PBE calculations in VASP 6.6.1 give the volume per atom and density shown below for 14 crystals of three elements. Mean atomic masses come directly from the formulas, not from the calculations.

| crystal | volume per atom (Å³) | density (g/cm³) | mean atomic mass (u) |
|---|---|---|---|
| K3RuP (Pm-3m) | 45.65 | 1.81 | 49.87 |
| YTiTe3 (P6/mmm) | 35.93 | 4.80 | 103.91 |
| Sc2GeSe (Pmmm) | 34.37 | 2.92 | 60.38 |
| Na4AgS3 (P2/m) | 31.07 | 1.98 | 37.00 |
| Sc2GeTe4 (C2/m) | 30.29 | 5.27 | 96.13 |
| In3AuPt (P4mm) | 28.86 | 8.48 | 147.30 |
| GaBiSe4 (P2/m) | 27.88 | 5.90 | 99.10 |
| Sr3Al2O (R-3m) | 27.08 | 3.40 | 55.47 |
| Dy3GaS2 (P-4m2) | 26.43 | 6.51 | 103.56 |
| LiBiO (P6_3/mmc) | 16.83 | 7.63 | 77.31 |
| NaTa3O2 (P4/mmm) | 15.28 | 10.83 | 99.64 |
| Ta2SiN2 (P6_3/mmc) | 13.48 | 10.30 | 83.60 |
| Zn2CdO3 (P6/mmm) | 12.16 | 6.63 | 48.53 |
| Zr2AlN3 (P-3m1) | 11.04 | 6.30 | 41.91 |

K3RuP shows the largest volume per atom here (45.65 Å³), while Zr2AlN3 shows the smallest (11.04 Å³). Broadly, a crystal with a larger volume per atom has a lower density.

This does not hold for In3AuPt and Zr2AlN3. Although In3AuPt has the larger volume per atom (28.86 Å³ against 11.04 Å³), its density of 8.48 g/cm³ is higher than the 6.30 g/cm³ of Zr2AlN3. The mean atomic mass explains why In3AuPt is denser than Zr2AlN3 despite its larger volume per atom: 147.30 u for In3AuPt against 41.91 u for Zr2AlN3. For the 4 entries that contain oxygen, the mean volume per atom comes to 17.84 Å³, compared with 28.50 Å³ for the rest. The densities are probably slightly too low, as PBE usually gives volumes slightly larger than measured.